Table of density and maximum atomic spin moment for crystals of space group P-6m2

We calculated the density and maximum atomic spin moment of 16 crystals of space group P-6m2 with PBE. The runs were done in Quantum ESPRESSO. The table shows the results.

| crystal | density (g/cm³) | max. spin moment of an atom (μB) |
|---|---|---|
| TiPbN2 | 7.599 | 0.7 |
| Fe2CoNi | 8.420 | 2.5 |
| MnBC | 5.270 | 3.3 |
| MgVHg6 | 12.090 | 2.9 |
| Sc2MnSiN4 | 4.030 | 3.4 |
| Ti2TaN3 | 8.608 | 0.3 |
| BaSrV2S6 | 3.970 | 0.8 |
| CrW2N3 | 12.951 | 1.5 |
| Co7Si4 | 6.996 | 0.9 |
| CoCuS2 | 4.712 | 1.6 |
| CoRhRu2 | 11.481 | 1.3 |
| PdRu4Si | 10.578 | 0.7 |
| Co2NiRu | 9.786 | 1.6 |
| Ca3VAs2C | 3.509 | 1.7 |
| Sc2CrSiN4 | 4.102 | 2.5 |
| Mn2BiSb | 8.378 | 3.4 |

The largest value of the density is 12.951 g/cm³, for CrW2N3. The smallest is 3.509 g/cm³, for Ca3VAs2C. There is no clear link between the maximum atomic spin moment and the density here.